Calculations with PBE, performed in ABINIT, provide the lattice parameter a, band gap and density of the 10 crystals with the half-Heusler structure tabulated below.

```
crystal   a (Å)  band gap (eV)  density (g/cm³)
HfNF     5.1707           3.93           10.162
ZrNF     5.2067           3.18            5.846
CdHF     5.3744           2.21            5.666
TiNF     4.9265           1.58            4.493
CaMgGe   6.7925           0.71            2.904
MgAgN    5.5239           0.00            5.760
VRuSi    5.7181           0.00            6.398
HfAgSn   6.7053           0.00            8.924
HfPtSn   6.5220           0.00           11.786
NbRuSi   5.9113           0.00            7.140
```

The largest lattice parameter a in the table belongs to CaMgGe (6.7925 Å), whereas the smallest lattice parameter a is found for TiNF (4.9265 Å). The band gap and the lattice parameter a show a broad tendency to run in opposite directions. Crystals with a larger band gap mostly have a smaller lattice parameter a. Against this tendency, CaMgGe has a larger band gap than MgAgN (0.71 eV and 0.00 eV) but a larger lattice parameter a (6.7925 Å and 5.5239 Å). The series TiNF 4.9265 Å, ZrNF 5.2067 Å, HfNF 5.1707 Å replaces one element by successive members further down the same group. The lattice parameter a neither rises nor falls consistently over these steps. For the rest of the table the mean lattice parameter a is 6.1955 Å, whereas for the 4 crystals that contain fluorine it is 5.1696 Å.

With PBE, calculated band gaps tend to be smaller than the measured values.